Calculated Grüneisen parameter, elastic constant C11 and elastic constant C12 for crystals that contain phosphorus

Below are Grüneisen parameter, elastic constant C11 and elastic constant C12 of 8 crystals that contain phosphorus. All values come from PBEsol calculations run in VASP.

| crystal | Grüneisen parameter at 300 K | C11 (GPa) | C12 (GPa) |
|---|---|---|---|
| Al2SbP (P3m1) | 0.419 | 114.9 | 44.1 |
| AlInP2 (P3m1) | 0.480 | 128.4 | 54.0 |
| Al3Sb2P (I-4m2) | 0.487 | 113.2 | 28.0 |
| Al4As3P (P-43m) | 0.517 | 112.6 | 57.3 |
| Al2InSbP2 (I-4m2) | 0.520 | 121.6 | 29.0 |
| Ga2InP3 (P3m1) | 0.639 | 139.6 | 45.7 |
| LaRu2P2 (I4/mmm) | 1.048 | 310.1 | 123.2 |
| Ru2P (antifluorite) | 2.034 | 457.5 | 177.3 |

In most cases a higher elastic constant C11 comes with a larger Grüneisen parameter. Al2SbP and Al4As3P run against this: Al2SbP has the higher elastic constant C11 (114.9 GPa against 112.6 GPa), yet its Grüneisen parameter is smaller, 0.419 against 0.517.